**Values of transverse speed of sound, shear modulus and formation energy in a set of crystals that contain indium**

Below are SevenNet-0 values of transverse speed of sound, shear modulus and formation energy for 10 crystals that contain indium, all calculated with SevenNet.

```
crystal                    transverse speed of sound (km/s)  shear modulus (GPa)  formation energy (eV/atom)
ScInSe2 (R3m)                                         1.718                 14.8                     -1.1919
Sc3In2N5 (I4/mmm)                                     4.104                100.5                     -1.0719
Ga5InAs5P (P1)                                        2.261                 25.5                     -0.3276
AlGaInSb3 (P1)                                        1.535                 13.4                     -0.0224
InCu2BTe4 (I-4)                                       1.465                 12.9                     -0.0740
AlGaInP3 (Cm)                                         2.891                 31.3                     -0.4281
Sc3InN4 (P4/mmm)                                      4.418                104.8                     -1.4037
BaInH3 (cubic perovskite)                             0.934                  4.6                     -0.1357
In8As5P3 (Pm)                                         1.989                 20.2                     -0.2221
LiInSn2O6 (R3)                                        2.902                 51.2                     -1.7241
```

LiInSn2O6 sits at the bottom of the formation energy range with -1.7241 eV/atom, and AlGaInSb3 at the top with -0.0224 eV/atom. In most cases, the higher the formation energy, the lower the shear modulus. Compared with ScInSe2, Ga5InAs5P has a higher formation energy (-0.3276 eV/atom versus -1.1919 eV/atom) and yet a higher shear modulus (25.5 GPa versus 14.8 GPa). A further departure occurs for AlGaInSb3 and BaInH3: although AlGaInSb3 has a higher formation energy (-0.0224 eV/atom versus -0.1357 eV/atom), its shear modulus (13.4 GPa) is higher than that of BaInH3 (4.6 GPa). Grouping the crystals by whether they contain scandium gives a mean formation energy of -1.2225 eV/atom for the 3 that do and -0.4191 eV/atom for the others.